Calculated maximum atomic spin moment and defect formation energy of nitrogen interstitials

Calculated values of maximum atomic spin moment and defect formation energy for 8 nitrogen interstitials are collected in the table. All calculations used r2SCAN and were run in GPAW.

| crystal | crystal structure | defect | max. spin moment of an atom (μB) | defect formation energy (eV) |
|---|---|---|---|---|
| Si5Ge7N16 | P1 | N interstitial, cell of 29 atoms | 0.19 | 4.95 |
| Ge2SiN4 | I-42d | N interstitial, cell of 29 atoms | 0.20 | 4.61 |
| InAlN2 | P3m1 | N interstitial, cell of 37 atoms | 0.23 | 3.02 |
| Zr3Si3N8 | R3 | N interstitial, cell of 29 atoms | 0.05 | 3.01 |
| Na3BN2 | P2_1/c | N interstitial, cell of 25 atoms | 0.20 | 2.51 |
| Ti5SiN8 | I-4 | N interstitial, cell of 29 atoms | 0.13 | 2.02 |
| KH2N | P2_1/m | N interstitial, cell of 33 atoms | 0.18 | 1.65 |
| NaH2N | Fddd | N interstitial, cell of 33 atoms | 0.20 | 1.64 |

No crystal in the table exceeds the N interstitial in Si5Ge7N16 in defect formation energy, at 4.95 eV, and none falls below the N interstitial in NaH2N, at 1.64 eV. No consistent trend links the defect formation energy to the maximum atomic spin moment here. Splitting the table into the 4 crystals that contain silicon and the rest gives a mean defect formation energy of 3.65 eV for the first group and 2.21 eV for the second.

All defects are taken as neutral, with energies for atoms exchanged with the pure elements.